Calculated lattice parameter a and formation energy are given for 11 crystals of space group P4/nmm that contain gold, using MACE-MPA-0 as implemented in MACE 0.3.16. Mean atomic masses follow directly from the chemical formulae and were not computed.

```
crystal     mean atomic mass (u)  a (Å)  formation energy (eV/atom)
NdAuSO                        97   4.09                     −1.8778
GdAuSb2                      149   4.44                     −0.6779
SmAuSi                       125   4.33                     −0.6604
YAuSb2                       132   4.42                     −0.6486
ZrAu                         144   3.50                     −0.5089
LiAuSb                       109   4.81                     −0.2171
AlAuTeSe                     108   3.86                     −0.1917
Cu2AuPdSn2                   111   4.02                     −0.1784
TaAu                         189   3.41                     −0.0787
NbAu                         145   3.40                     −0.0717
VAu                          124   3.13                     −0.0063
```

Across the set, formation energy spans −1.8778 eV/atom (NdAuSO) to −0.0063 eV/atom (VAu). A larger lattice parameter a mostly goes with a lower formation energy, though not in every case. This does not hold for LiAuSb and NdAuSO: LiAuSb has the larger lattice parameter a (4.81 Å against 4.09 Å), but its formation energy is higher (−0.2171 eV/atom against −1.8778 eV/atom). Cu2AuPdSn2 and ZrAu also deviate from this trend. Although Cu2AuPdSn2 has the larger lattice parameter a (4.02 Å against 3.50 Å for ZrAu), its formation energy is higher, at −0.1784 eV/atom compared with −0.5089 eV/atom. The series VAu −0.0063 eV/atom, NbAu −0.0717 eV/atom, TaAu −0.0787 eV/atom shows formation energy dropping with every step down the group.